Degree of spin polarisation near the Fermi level, density of states near the Fermi level and formation energy for a set of crystals of space group C2/m

The table lists the degree of spin polarisation near the Fermi level, density of states near the Fermi level and formation energy of 18 crystals of space group C2/m, calculated with PBE in VASP. Of the listed quantities, the mean atomic mass is the one that does not depend on the calculations, since the formula determines it.

```json
[
  {"crystal": "VCrPt4", "degree of spin polarisation (%)": 23, "DOS within 0.2 eV of the Fermi level (states/eV per atom)": 0.9, "mean atomic mass (u)": 147.2, "formation energy (eV/atom)": -0.38},
  {"crystal": "TiWSn6", "degree of spin polarisation (%)": 7, "DOS within 0.2 eV of the Fermi level (states/eV per atom)": 0.8, "mean atomic mass (u)": 118.0, "formation energy (eV/atom)": 0.35},
  {"crystal": "Ni2AgAu", "degree of spin polarisation (%)": 63, "DOS within 0.2 eV of the Fermi level (states/eV per atom)": 1.2, "mean atomic mass (u)": 105.6, "formation energy (eV/atom)": 0.20},
  {"crystal": "Cr3Te4", "degree of spin polarisation (%)": 89, "DOS within 0.2 eV of the Fermi level (states/eV per atom)": 0.3, "mean atomic mass (u)": 95.2, "formation energy (eV/atom)": -0.18},
  {"crystal": "Fe2NiPt", "degree of spin polarisation (%)": 61, "DOS within 0.2 eV of the Fermi level (states/eV per atom)": 0.9, "mean atomic mass (u)": 91.4, "formation energy (eV/atom)": -0.08},
  {"crystal": "Fe3Co2Pd5", "degree of spin polarisation (%)": 68, "DOS within 0.2 eV of the Fermi level (states/eV per atom)": 0.9, "mean atomic mass (u)": 81.8, "formation energy (eV/atom)": -0.01},
  {"crystal": "Co3Pd", "degree of spin polarisation (%)": 74, "DOS within 0.2 eV of the Fermi level (states/eV per atom)": 1.1, "mean atomic mass (u)": 70.8, "formation energy (eV/atom)": 0.08},
  {"crystal": "Cr3Se4", "degree of spin polarisation (%)": 78, "DOS within 0.2 eV of the Fermi level (states/eV per atom)": 0.3, "mean atomic mass (u)": 67.4, "formation energy (eV/atom)": -0.49},
  {"crystal": "Co4CuRu", "degree of spin polarisation (%)": 35, "DOS within 0.2 eV of the Fermi level (states/eV per atom)": 1.3, "mean atomic mass (u)": 66.7, "formation energy (eV/atom)": 0.15},
  {"crystal": "LaYCo4P4", "degree of spin polarisation (%)": 0, "DOS within 0.2 eV of the Fermi level (states/eV per atom)": 0.5, "mean atomic mass (u)": 58.7, "formation energy (eV/atom)": -1.01},
  {"crystal": "Fe3Ni4", "degree of spin polarisation (%)": 66, "DOS within 0.2 eV of the Fermi level (states/eV per atom)": 1.0, "mean atomic mass (u)": 57.5, "formation energy (eV/atom)": -0.02},
  {"crystal": "Fe7Ni", "degree of spin polarisation (%)": 8, "DOS within 0.2 eV of the Fermi level (states/eV per atom)": 0.9, "mean atomic mass (u)": 56.2, "formation energy (eV/atom)": 0.01},
  {"crystal": "Nb4CrN5", "degree of spin polarisation (%)": 7, "DOS within 0.2 eV of the Fermi level (states/eV per atom)": 0.5, "mean atomic mass (u)": 49.4, "formation energy (eV/atom)": -0.88},
  {"crystal": "CuSnO3", "degree of spin polarisation (%)": 81, "DOS within 0.2 eV of the Fermi level (states/eV per atom)": 0.4, "mean atomic mass (u)": 46.1, "formation energy (eV/atom)": -1.10},
  {"crystal": "Nb3V2N5", "degree of spin polarisation (%)": 28, "DOS within 0.2 eV of the Fermi level (states/eV per atom)": 0.6, "mean atomic mass (u)": 45.1, "formation energy (eV/atom)": -0.98},
  {"crystal": "FeSi", "degree of spin polarisation (%)": 23, "DOS within 0.2 eV of the Fermi level (states/eV per atom)": 0.6, "mean atomic mass (u)": 42.0, "formation energy (eV/atom)": -0.35},
  {"crystal": "Ti2FeS4", "degree of spin polarisation (%)": 63, "DOS within 0.2 eV of the Fermi level (states/eV per atom)": 0.6, "mean atomic mass (u)": 40.0, "formation energy (eV/atom)": -1.13},
  {"crystal": "MnCrB8", "degree of spin polarisation (%)": 27, "DOS within 0.2 eV of the Fermi level (states/eV per atom)": 0.2, "mean atomic mass (u)": 19.3, "formation energy (eV/atom)": -0.29}
]
```

In this table, the degree of spin polarisation near the Fermi level and the mean atomic mass show no clear relation to each other. No crystal in the table has a degree of spin polarisation near the Fermi level above that of Cr3Te4, which is 89 %, and none has one below that of LaYCo4P4, which is 0 %.